## Computed shear modulus and density for crystals that contain titanium

For this sheet I ran PET-OMat-S calculations in UPET 0.3.1 on 17 crystals that contain titanium. The table gives the resulting shear modulus and density.

| crystal | shear modulus (GPa) | density (g/cm³) |
|---|---|---|
| ZrTi2CoSi4 (Pm) | 67 | 4.9 |
| ZrTi2Nb2N5 (R3m) | 124 | 6.9 |
| TiCo2Si2 (I4/mmm) | 75 | 5.7 |
| CaTiCuH6 (F-43m) | 24 | 2.6 |
| Ti7C2N5 (C2/m) | 177 | 5.2 |
| BaHfTi2O6 (P4/mmm) | 28 | 6.9 |
| Ti3Ni2Mo (P4/mmm) | 45 | 6.9 |
| HfTiCN (Pm) | 160 | 9.4 |
| YTi3N4 (Pm-3m) | 141 | 5.5 |
| TiGe3 (Pm-3n) | 14 | 6.4 |
| TiCr3O6 (R3) | 89 | 4.7 |
| TiNiSi (half-Heusler) | 90 | 5.2 |
| TiAlCoRh (Pmmm) | 65 | 7.3 |
| TiTa2Co8Mo (P3m1) | 96 | 10.9 |
| TiCoPd3Si10 (R3m) | 41 | 5.0 |
| Ti2RhRu (P4/mmm) | 62 | 8.4 |
| TiTaCrN3 (P-3m1) | 116 | 9.2 |

I looked for a connection between the shear modulus and the density but see none that is clear. The density ranges from 2.6 g/cm³ for CaTiCuH6 up to 10.9 g/cm³ for TiTa2Co8Mo.